## The density and volume per atom of crystals of space group P-62m that contain germanium

I ran PBE calculations in VASP 6.6.1 for 12 crystals of space group P-62m that contain germanium, and the table collects the resulting density and volume per atom. The mean atomic mass in the table follows from the formula alone, not from any calculation.

```
crystal    density (g/cm³)  mean atomic mass (u)  volume per atom (Å³)
Pt2Ge                16.15                154.26                  15.9
PdGe3                 7.24                 81.08                  18.6
TiPd2Ge4              4.07                 78.75                  32.1
GeBr5                 3.41                 78.69                  38.3
Ga2Ge2Se3             2.62                 74.52                  47.2
Ge5Br                 5.71                 73.84                  21.5
Ge5P                  5.89                 65.69                  18.5
SiGe3                 4.85                 61.49                  21.1
SiGe2                 5.35                 57.78                  17.9
Ti6Ge                 5.02                 51.40                  17.0
Si5Ge2                2.84                 40.81                  23.9
Na3GeBH2              1.63                 22.06                  22.4
```

Crystals with a higher density mostly turn out to have a smaller volume per atom. The rule does not hold for PdGe3 compared with Ti6Ge. Its density is higher (7.24 g/cm³ versus 5.02 g/cm³), but its volume per atom is larger (18.6 Å³ versus 17.0 Å³).

At first sight it seems odd that PdGe3 is the denser of the two, since its atoms take up more room than those of Ti6Ge. The explanation lies entirely in the mass: an average of 81.08 u per atom for PdGe3 against 51.40 u for Ti6Ge. Because density is mean atomic mass over volume per atom, that difference outweighs the larger volume. Of all the crystals in the table, Ga2Ge2Se3 has the largest volume per atom, 47.2 Å³. The smallest volume per atom, 15.9 Å³, belongs to Pt2Ge.